I calculated the formation energy and maximum atomic spin moment of 7 crystals that contain germanium with PBEsol in GPAW, and the table below lists the results. The mean atomic mass is determined by the formula and is not a computed result.

<table>
<tr><th>crystal</th><th>structure</th><th>formation energy (eV/atom)</th><th>max. spin moment of an atom (μB)</th><th>mean atomic mass (u)</th></tr>
<tr><td>FeSiGe</td><td>Cmmm</td><td>-0.27</td><td>1.1</td><td>52</td></tr>
<tr><td>Co5Ni2Si2Ge2</td><td>P3m1</td><td>-0.34</td><td>0.2</td><td>56</td></tr>
<tr><td>FeGe</td><td>P2_13</td><td>-0.20</td><td>1.1</td><td>64</td></tr>
<tr><td>SrScFe4Ge4</td><td>C2/m</td><td>-0.35</td><td>1.2</td><td>65</td></tr>
<tr><td>Mn2Cu2GeSb</td><td>Pmm2</td><td>0.10</td><td>2.9</td><td>72</td></tr>
<tr><td>Mn6GePb</td><td>P-6m2</td><td>0.23</td><td>1.6</td><td>76</td></tr>
<tr><td>MnNiAuGe</td><td>F-43m</td><td>0.07</td><td>3.6</td><td>96</td></tr>
</table>

Crystals with a larger maximum atomic spin moment mostly have a higher mean atomic mass as well, though not without exceptions. FeSiGe does not fit this: its maximum atomic spin moment is larger than that of Co5Ni2Si2Ge2 (1.1 μB against 0.2 μB), yet its mean atomic mass is lower (52 u against 56 u). The largest maximum atomic spin moment here belongs to MnNiAuGe, at 3.6 μB. At the other end is Co5Ni2Si2Ge2, with 0.2 μB.